## Table of calculated change in volume per atom, distance to the site's neighbours and gap between filled and empty levels for sulfur-doped crystals

The following table summarizes the change in volume per atom, distance to the site's neighbours and gap between filled and empty levels calculated for 21 sulfur-doped crystals, where every calculation used r2SCAN in the unnamed code.

```
crystal	crystal structure	defect	change in volume (%)	mean distance to neighbours (Å)	gap between filled and empty levels (eV)
BaGeB2O6	R-3	S-doped, cell of 40 atoms	3.31	1.8216	4.068
CuScO2	P6_3/mmc	S-doped, cell of 32 atoms	1.74	2.1077	2.089
Si2GeN4	Imma	S-doped, cell of 28 atoms	5.27	2.2129	0.000
Ga4In3As2P5	Cm	S-doped, cell of 28 atoms	0.02	2.5161	0.000
MgAl2O4	Cmcm	S-doped, cell of 70 atoms	2.53	2.1984	4.729
InCuTe2	I-42d	S-doped, cell of 32 atoms	-2.10	2.4410	0.369
ScVO4	I4_1/amd	S-doped, cell of 36 atoms	3.36	2.0442	2.250
Sr5TeSe4	I4/m	S-doped, cell of 40 atoms	-0.49	3.1097	2.528
SiGe	zinc blende	S-doped, cell of 54 atoms	-0.10	2.4634	0.000
Mg3N2	P6_3/mmc	S-doped, cell of 70 atoms	3.00	2.3372	0.000
Ga4GeO8	C2/m	S-doped, cell of 39 atoms	1.49	2.2882	2.838
NbAlO4	C2/m	S-doped, cell of 48 atoms	2.50	2.1997	3.159
Ge3As4	P31c	S-doped, cell of 28 atoms	-0.41	2.4385	0.000
In5Sb2P3	Imm2	S-doped, cell of 30 atoms	1.08	2.6723	0.000
CdSnO3	R-3	S-doped, cell of 40 atoms	2.77	2.4300	1.374
GaAs	wurtzite	S-doped, cell of 48 atoms	0.41	2.4842	0.000
SrHBr	P4/nmm	S-doped, cell of 48 atoms	-0.27	3.1021	0.908
NbGaO4	C2/m	S-doped, cell of 36 atoms	3.29	2.2527	2.944
Al2InN3	Cm	S-doped, cell of 36 atoms	3.75	2.2961	0.000
Ga2In5As5P2	R3m	S-doped, cell of 42 atoms	0.66	2.6058	0.000
In3AgP2Te2	P-4m2	S-doped, cell of 32 atoms	1.03	2.6661	0.000
```

Of all entries, S-doped Si2GeN4 shows the largest change in volume per atom, 5.27 %, and S-doped InCuTe2 the smallest, -2.10 %. A smaller distance to the site's neighbours is mostly found in crystals whose change in volume per atom is larger.

This trend does not hold for every pair, however. Of S-doped In5Sb2P3 and S-doped Ge3As4, S-doped In5Sb2P3 has the larger change in volume per atom (1.08 % against -0.41 %), yet its distance to the site's neighbours (2.6723 Å) is larger than that of S-doped Ge3As4 (2.4385 Å). An additional exception appears for S-doped Al2InN3 and S-doped CuScO2, where the larger change in volume per atom belongs to S-doped Al2InN3 (3.75 %, as opposed to 1.74 %) even though the distance to the site's neighbours of S-doped Al2InN3 is larger (2.2961 Å compared with 2.1077 Å). The 3 crystals that contain nitrogen have a mean change in volume per atom of 4.01 %, while the remaining ones average 1.16 %.